# Work function and net spin moment per atom for a set of single layers

This table lists 9 single layers with their work function and net spin moment per atom. All values were calculated with r2SCAN+rVV10 in VASP. These calculations start from structures that had already been relaxed with rev-vdW-DF2.

| crystal | work function (eV) | net moment per atom (μB) |
|---|---|---|
| MnOF | 7.1 | 1.33 |
| HfCrTe2S2 | 5.6 | 0.44 |
| CrTe2 | 5.5 | 0.84 |
| MnFeP2S6 | 5.4 | 0.90 |
| FeBr2 | 5.2 | 1.33 |
| CoMoSe2S2 | 5.2 | 0.17 |
| FeI2 | 5.0 | 1.33 |
| TaCrTe4 | 4.7 | 0.49 |
| CoH2O2 | 1.8 | 0.60 |

A mean net spin moment per atom of 1.19 μB is found for the 3 crystals that contain iron, and one of 0.65 μB for all others. As far as this table goes, net spin moment per atom does not follow work function in any clear way.